I have now computed change in volume per atom and distance to the site's neighbours for 14 point defects in crystals that contain vanadium with PET-MAD-S 1.6, running UPET, and the results are collected in the following table.

| crystal | crystal structure | defect | change in volume (%) | mean distance to neighbours (Å) |
|---|---|---|---|---|
| Ta2VN3 | P-6 | 8.33% Hf | 0.52 | 2.18 |
| ZrV2 | I4_1/amd | 12.5% Hf, −1.2% biaxial strain in the (001) plane | −0.14 | 3.05 |
| V3Si | Pm-3n | Hf-doped, cell of 32 atoms | 2.09 | 2.80 |
| TaNbVC3 | P3m1 | Mo-doped, cell of 24 atoms | 1.15 | 2.18 |
| VIr | P4/mmm | W-doped, cell of 32 atoms | 0.78 | 2.71 |
| VB2 | P6/mmm | O-doped, cell of 24 atoms | 2.13 | 1.69 |
| Ti3VSi4 | Pmmm | Hf-doped, cell of 32 atoms | 1.37 | 2.83 |
| HfTiVN3 | P-3m1 | 16.7% Zr | 1.70 | 2.22 |
| TiV7Al4C4 | Pm | 7.14% Nb | 1.54 | 2.14 |
| VAlC2 | P3m1 | Mo-doped, cell of 32 atoms | 0.73 | 2.05 |
| VWC2 | Pmm2 | 25% Cr | −1.23 | 2.11 |
| V2GaC | P6_3/mmc | Ge-doped, cell of 32 atoms | 0.02 | 2.80 |
| VN | NiAs type | 25% O | 1.63 | 2.11 |
| VWN2 | Pmm2 | 12.5% Sn | 2.04 | 2.30 |

As far as these results go, there is no clear link between distance to the site's neighbours and change in volume per atom. The distance to the site's neighbours of Hf-doped Ti3VSi4, 2.83 Å, is close to that of Ge-doped V2GaC, 2.80 Å. The change in volume per atom is not, since I get 1.37 % and 0.02 %. Among the crystals that contain carbon, 5 in all, the change in volume per atom averages 0.44 %, against 1.35 % for the others. O-doped VB2 comes out with the largest change in volume per atom in the table, 2.13 %, while the smallest change in volume per atom, −1.23 %, belongs to VWC2 with 25% Cr.